# Data set of crystals of space group R-3m that contain tellurium with densities of states near the Fermi level

With PBE in FLEUR, the densities of states near the Fermi level were calculated for 9 crystals of space group R-3m that contain tellurium. The table collects the results. All structures were first relaxed with r2SCAN, and these relaxed structures were used here. Of the listed quantities, only the mean atomic mass is not a calculated result, since the formula fixes it.

```json
[
  {"crystal": "In2PTe", "mean atomic mass (u)": 97, "DOS within 0.2 eV of the Fermi level (states/eV per atom)": 0.216},
  {"crystal": "GaInTe2", "mean atomic mass (u)": 110, "DOS within 0.2 eV of the Fermi level (states/eV per atom)": 0.446},
  {"crystal": "GaCuTe2", "mean atomic mass (u)": 97, "DOS within 0.2 eV of the Fermi level (states/eV per atom)": 0.607},
  {"crystal": "GaAgTe2", "mean atomic mass (u)": 108, "DOS within 0.2 eV of the Fermi level (states/eV per atom)": 0.535},
  {"crystal": "In2TeS", "mean atomic mass (u)": 97, "DOS within 0.2 eV of the Fermi level (states/eV per atom)": 0.506},
  {"crystal": "ZnPbTe2", "mean atomic mass (u)": 132, "DOS within 0.2 eV of the Fermi level (states/eV per atom)": 0.179},
  {"crystal": "In2TeN", "mean atomic mass (u)": 93, "DOS within 0.2 eV of the Fermi level (states/eV per atom)": 0.359},
  {"crystal": "HgPbTe2", "mean atomic mass (u)": 166, "DOS within 0.2 eV of the Fermi level (states/eV per atom)": 0.352},
  {"crystal": "In2TeO", "mean atomic mass (u)": 93, "DOS within 0.2 eV of the Fermi level (states/eV per atom)": 0.325}
]
```

The highest density of states near the Fermi level in the table belongs to GaCuTe2, at 0.607 states/eV per atom, and the lowest to ZnPbTe2, at 0.179 states/eV per atom. Knowing the mean atomic mass of a crystal here says little about its density of states near the Fermi level. Of the entries, 3 contain gallium. Their mean density of states near the Fermi level is 0.529 states/eV per atom, while the remaining crystals average 0.323 states/eV per atom.